## Band gaps for a set of crystals of two elements

Below are the band gaps of 14 crystals of two elements. The values are results of B3PW91 calculations carried out with PySCF. The geometries were taken from earlier relaxations with PBE. The mean atomic mass is not a result of the calculations. It follows directly from the chemical formula.

\begin{tabular}{lrrr}
\hline
crystal & structure & mean atomic mass (u) & band gap (eV) \\
\hline
InSb & zinc blende & 118.3 & 0.000 \\
ZnTe & zinc blende & 96.5 & 2.292 \\
ZrSe2 & P4\_2/nmc & 83.1 & 1.552 \\
InP & wurtzite & 72.9 & 1.481 \\
GaAs & zinc blende & 72.3 & 1.141 \\
InN & wurtzite & 64.4 & 0.799 \\
BaC2 & I4/mmm & 53.8 & 3.152 \\
BAs & zinc blende & 42.9 & 2.389 \\
GaN & wurtzite & 41.9 & 3.154 \\
ZrO2 & P4\_2/nmc & 41.1 & 5.886 \\
CaC2 & I4/mmm & 21.4 & 3.044 \\
AlN & wurtzite & 20.5 & 5.906 \\
SiC & zinc blende & 20.0 & 2.803 \\
BN & wurtzite & 12.4 & 7.026 \\
\hline
\end{tabular}

For most crystals in the table, a higher mean atomic mass corresponds to a smaller band gap. This does not hold for ZnTe and InN: ZnTe has the higher mean atomic mass of the two, 96.5 u compared with 64.4 u, while its band gap of 2.292 eV is larger than the 0.799 eV of InN. Of all crystals in the table, BN has the largest band gap, at 7.026 eV. InSb has the smallest, at 0.000 eV. The 3 crystals that contain indium have a mean band gap of 0.760 eV. For the others, the mean is 3.486 eV.